Crystals that contain indium: band gaps

What follows are calculated band gaps for 9 crystals that contain indium. I did the calculations in GPAW 26.7.0 at the MS2 level. Before these calculations I had relaxed the crystal structures with r2SCAN. The mean atomic mass is not something I calculated. It follows directly from the formula.

| crystal | structure | band gap (eV) | mean atomic mass (u) |
|---|---|---|---|
| Al3GaIn2P6 | P3m1 | 1.60 | 47.18 |
| Al3GaIn2N6 | P3m1 | 0.83 | 38.70 |
| Al3GaIn2As6 | P3m1 | 0.65 | 69.15 |
| InAgTeS | I2_12_12_1 | 0.48 | 95.59 |
| AgInTe2 | I-42d | 0.35 | 119.47 |
| Al3GaIn2Sb6 | P3m1 | 0.20 | 92.57 |
| In3SbP2 | P3m1 | 0.00 | 88.03 |
| InCuAu | half-Heusler | 0.00 | 125.11 |
| In2SbP | P4/mmm | 0.00 | 95.59 |

In Al3GaIn2N6 0.83 eV, Al3GaIn2P6 1.60 eV, Al3GaIn2As6 0.65 eV, Al3GaIn2Sb6 0.20 eV, the band gap neither rises nor falls all the way down the group. As far as I can see, band gap tends to drop as mean atomic mass rises in this set. One case that goes against this is AgInTe2 and In3SbP2: AgInTe2 has the higher mean atomic mass of the two (119.47 u against 88.03 u), yet its band gap of 0.35 eV is larger than the 0.00 eV of In3SbP2.